Data set: work function and density of states near the Fermi level of films that contain gold

This data set lists the work function and density of states near the Fermi level of 11 films that contain gold, all calculated with PBEsol in Quantum ESPRESSO.

| crystal | crystal structure | film | work function (eV) | DOS within 0.2 eV of the Fermi level (states/eV per atom) |
|---|---|---|---|---|
| AuPd3Pt2(101) | – | 14 Å, Au at the surface | 5.437 | 1.67 |
| AuPd(10-10) | R-3m | 4.1 Å | 5.434 | 1.04 |
| Sr2AuC(001) | – | 10 Å, Au at the surface | 2.941 | 0.97 |
| La2InAu3(110) | – | 8 Å, In at the surface | 3.443 | 0.94 |
| LaAu(010) | Cmcm | 17.0 Å | 2.769 | 0.93 |
| Au3Pt(010) | C2/m | 4.3 Å | 5.249 | 0.55 |
| SrAuSi3(100) | I4mm | 4.4 Å | 4.148 | 0.53 |
| CuAu2Sn(110) | P4mm | 5.0 Å | 4.801 | 0.49 |
| SrAu2As2(100) | P4/nmm | 9.0 Å | 4.277 | 0.41 |
| ZnAg2Au3(11-20) | – | 9 Å, Zn at the surface | 4.650 | 0.29 |
| CuAuTe(010) | Cmcm | 13.3 Å | 4.327 | 0.27 |

Among the crystals listed, the highest density of states near the Fermi level belongs to AuPd3Pt2(101) (1.67 states/eV per atom) and the lowest density of states near the Fermi level to CuAuTe(010) (0.27 states/eV per atom). In this table, the density of states near the Fermi level and the work function show no clear relation to each other.